## Minimum direct gaps for a set of crystals with the rock-salt structure

We report the minimum direct gaps of 13 crystals with the rock-salt structure, calculated at the PBE0@PBE level with GPAW. Before the calculations, the structures were relaxed using PBE. The mean atomic mass is not a calculated result but follows directly from the formula.

```
crystal  minimum direct gap (eV)  mean atomic mass (u)
TlI                          3.5                   166
PbSe                         1.4                   143
PbS                          1.5                   120
AgI                          3.9                   117
RbBr                         6.1                    83
SrS                          4.8                    60
NaBr                         6.0                    51
KCl                          7.1                    37
CaS                          5.2                    36
NaCl                         7.1                    29
CaO                          6.8                    28
LiCl                         8.3                    21
NaH                          6.5                    12
```

The minimum direct gap is largest for LiCl (8.3 eV) and smallest for PbSe (1.4 eV). As a general tendency, the mean atomic mass is lower in crystals whose minimum direct gap is larger. Compare KCl and NaH: the minimum direct gap is larger for KCl (7.1 eV against 6.5 eV), while the mean atomic mass of KCl is higher (37 u against 12 u). The mean minimum direct gap comes to 7.5 eV across the 3 crystals that contain chlorine, and to 4.6 eV across the others.